### Elastic constant C11, density and elastic constant C12 of crystals that contain sulfur

The table lists 14 crystals that contain sulfur with their elastic constant C11, density and elastic constant C12. All values were calculated with Stillinger-Weber in LAMMPS.

| crystal | structure | C11 (GPa) | density (g/cm³) | C12 (GPa) |
|---|---|---|---|---|
| Hg4Te2SeS | P3m1 | 70.07 | 8.11 | 38.9 |
| Hg2TeS | R3m | 70.65 | 8.02 | 39.5 |
| Zn3Hg2Se4S | R3m | 106.61 | 6.47 | 48.9 |
| Cd3Hg3TeS5 | P3m1 | 101.00 | 6.45 | 44.6 |
| Zn3Hg2S5 | R3m | 130.02 | 5.77 | 67.2 |
| Zn2Cd4Se5S | P3m1 | 110.84 | 5.48 | 40.3 |
| Zn3HgSeS3 | R3m | 134.93 | 5.41 | 66.6 |
| Cd4HgS5 | I-4m2 | 115.63 | 5.41 | 29.5 |
| ZnCd5Se4S2 | P3m1 | 109.08 | 5.40 | 37.3 |
| Zn2Cd3HgS6 | P3m1 | 129.56 | 5.17 | 50.2 |
| Zn4HgS5 | I-4m2 | 104.03 | 4.97 | 55.3 |
| Zn6TeSe2S3 | P3m1 | 157.63 | 4.76 | 76.2 |
| Zn7Se2S5 | R3m | 123.35 | 4.45 | 63.7 |
| Zn2CdS3 | I-4m2 | 134.17 | 4.40 | 44.4 |

- Hg4Te2SeS has the highest density in the table, 8.11 g/cm³. Zn2CdS3 has the lowest, 4.40 g/cm³.
- As a rule, the density is lower where the elastic constant C11 is higher. The rule does not always hold.
- Zn4HgS5 and Zn3Hg2S5 are a counterexample. With 130.02 GPa against 104.03 GPa, Zn3Hg2S5 has the higher elastic constant C11. But its density is higher: 5.77 g/cm³, against 4.97 g/cm³ for Zn4HgS5.
- Of the crystals here, 10 contain zinc. For them the mean density is 5.23 g/cm³, against 7.00 g/cm³ for the others.